This table holds calculated values for 9 crystals that contain iodine. It gives their refractive index, elastic constant C11 and mean nearest-neighbour distance. PBE in Quantum ESPRESSO was used.

```json
[
  {"crystal": "KI", "structure": "rock salt", "long-wavelength refractive index": 1.7, "C11 (GPa)": 25.4, "mean nearest-neighbour distance (Å)": 3.58},
  {"crystal": "Cs2IBr", "structure": "P4/mmm", "long-wavelength refractive index": 1.8, "C11 (GPa)": 23.9, "mean nearest-neighbour distance (Å)": 3.89},
  {"crystal": "LiI", "structure": "wurtzite", "long-wavelength refractive index": 1.8, "C11 (GPa)": 22.0, "mean nearest-neighbour distance (Å)": 2.79},
  {"crystal": "NaI", "structure": "rock salt", "long-wavelength refractive index": 1.8, "C11 (GPa)": 29.6, "mean nearest-neighbour distance (Å)": 3.27},
  {"crystal": "CsTlI2", "structure": "P-3m1", "long-wavelength refractive index": 1.9, "C11 (GPa)": 14.1, "mean nearest-neighbour distance (Å)": 3.68},
  {"crystal": "BaI2", "structure": "fluorite", "long-wavelength refractive index": 1.9, "C11 (GPa)": 36.5, "mean nearest-neighbour distance (Å)": 3.62},
  {"crystal": "LiI", "structure": "rock salt", "long-wavelength refractive index": 2.0, "C11 (GPa)": 33.1, "mean nearest-neighbour distance (Å)": 3.01},
  {"crystal": "LaIO", "structure": "P4/nmm", "long-wavelength refractive index": 2.1, "C11 (GPa)": 86.6, "mean nearest-neighbour distance (Å)": 2.77},
  {"crystal": "Ca3PI3", "structure": "Pm-3m", "long-wavelength refractive index": 2.4, "C11 (GPa)": 71.5, "mean nearest-neighbour distance (Å)": 3.10}
]
```

Crystals with a higher elastic constant C11 mostly have a higher refractive index. KI is an exception. Its elastic constant C11 is higher than that of CsTlI2 (25.4 GPa against 14.1 GPa). But its refractive index is lower: 1.7 against 1.9.